## Results for crystals that contain silicon: mean nearest-neighbour distance and formation energy

The calculations used PBEsol as implemented in VASP 6.6.1. They were carried out for 9 crystals that contain silicon. The table gives the resulting mean nearest-neighbour distance and formation energy.

```
crystal,structure,mean nearest-neighbour distance (Å),formation energy (eV/atom)
HgPtSi,half-Heusler,2.6535,-0.01
Nb4Co4SiGe3,P-43m,2.4268,-0.61
WSiSe5,I4mm,2.4144,0.34
FeRuSiP,Pm,2.2858,-0.63
CdCu2SiO4,P-3m1,1.8856,-0.89
Cd2SiGeN4,P3m1,1.8776,0.01
Zr2SiGeO8,C2/m,1.8739,-2.77
In2SiGeO7,Cm,1.7635,-2.03
InSi2PO8,I-4m2,1.6975,-1.76
```

In most pairs of crystals, the one with the larger mean nearest-neighbour distance also has the higher formation energy. Compare HgPtSi with WSiSe5. HgPtSi has the larger mean nearest-neighbour distance of the two, 2.6535 Å against 2.4144 Å. Its formation energy is still lower, -0.01 eV/atom against 0.34 eV/atom. This pair is an exception.

The mean nearest-neighbour distance is almost equal for CdCu2SiO4 and Zr2SiGeO8, at 1.8856 Å and 1.8739 Å. The formation energy is not. It is -0.89 eV/atom for CdCu2SiO4 and -2.77 eV/atom for Zr2SiGeO8. The formation energy ranges from -2.77 eV/atom for Zr2SiGeO8 to 0.34 eV/atom for WSiSe5.